# How crystals of space group Pm-3m that contain nitrogen compare in Debye temperature, lattice parameter a and Young's modulus

Here are 9 crystals of space group Pm-3m that contain nitrogen with their Debye temperature, lattice parameter a and Young's modulus. Every value comes from a PET-OMAD-S calculation run in UPET.

| crystal | elastic Debye temperature (K) | a (Å) | Young's modulus (GPa) |
|---|---|---|---|
| Sc3AlN4 | 935.15 | 4.3870 | 398.2 |
| Sc3GaN4 | 818.51 | 4.4205 | 362.1 |
| AlIn3N4 | 563.65 | 4.5392 | 284.3 |
| Zr3TiN4 | 651.37 | 4.4818 | 342.0 |
| Zr4As3N | 377.03 | 5.2391 | 160.4 |
| Zr4AsN3 | 522.19 | 4.8248 | 261.6 |
| Lu3TiN4 | 555.53 | 4.5529 | 384.6 |
| Lu3ZrN4 | 539.10 | 4.6241 | 389.4 |
| Sc4SeN3 | 696.34 | 4.7465 | 285.5 |

Look down the table and a trend appears: crystals whose lattice parameter a is larger usually have a Debye temperature that is lower. Compare Sc4SeN3 with AlIn3N4. Sc4SeN3 has a larger lattice parameter a, 4.7465 Å against 4.5392 Å, and still its Debye temperature, at 696.34 K, is higher than that of AlIn3N4, at 563.65 K.

Averaged over the 4 crystals that contain zirconium, the lattice parameter a is 4.7924 Å. Averaged over all the others, it is 4.5292 Å. No crystal in the table exceeds the lattice parameter a of Zr4As3N, at 5.2391 Å, and none falls below that of Sc3AlN4, at 4.3870 Å.